**Crystals that contain oxygen and their maximum atomic spin moment, band gap on the k-point mesh and volume per atom**

We calculated the maximum atomic spin moment, band gap on the k-point mesh and volume per atom of 19 crystals that contain oxygen with PBE+U, using VASP, and the results are listed below. Zero stands for any gap under 0.1 eV. The mean atomic mass in the table is not a calculated result. It follows directly from the formula.

| crystal | structure | mean atomic mass (u) | max. spin moment of an atom (μB) | gap on the k-point mesh (eV) | volume per atom (Å³) |
|---|---|---|---|---|---|
| KFeAgO2 | Cccm | 47.0 | 4.04 | 0.16 | 17.1 |
| Lu2MnNiO6 | P2_1/c | 56.0 | 3.15 | 1.98 | 10.7 |
| Ca3CrRhO6 | R-3c | 33.7 | 2.96 | 1.84 | 12.1 |
| Li3MgV8O16 | Cm | 25.3 | 1.94 | 0.80 | 10.9 |
| LaMnO3 | Pnma | 48.4 | 3.89 | 0.00 | 12.8 |
| Mg7Mn5O12 | P3m1 | 26.5 | 4.59 | 2.32 | 10.4 |
| BaV2Cd2O8 | R-3 | 45.5 | 0.00 | 3.07 | 14.7 |
| CrAgGe2O6 | C2/c | 40.1 | 2.94 | 1.73 | 12.4 |
| SrGdFe2O5 | Pmc2_1 | 48.5 | 6.83 | 1.43 | 13.4 |
| CoIr3O6 | Cmmm | 73.2 | 2.70 | 0.00 | 11.5 |
| GdVWO6 | P-31c | 54.2 | 6.85 | 1.99 | 13.2 |
| CsVSi2O6 | Pmn2_1 | 33.6 | 1.89 | 2.05 | 16.0 |
| CsNbCo2O6 | Pmn2_1 | 44.0 | 2.86 | 1.65 | 18.5 |
| Fe2SO4 | P2_1/c | 29.7 | 3.75 | 3.66 | 14.0 |
| Eu2V2O5 | Ima2 | 54.0 | 6.71 | 0.83 | 14.2 |
| K2V6O13 | C2/m | 28.2 | 1.22 | 0.79 | 12.8 |
| MnB2O4 | C2/c | 20.1 | 4.64 | 4.30 | 8.7 |
| Na2NiSiO4 | Pc | 24.6 | 1.80 | 3.17 | 13.0 |
| Ca3Nb2MnO9 | P-3m1 | 33.7 | 4.56 | 1.53 | 13.6 |

The largest volume per atom in the table belongs to CsNbCo2O6 (18.5 Å³). The smallest volume per atom belongs to MnB2O4 (8.7 Å³). We do not see any clear link between mean atomic mass and volume per atom for these crystals.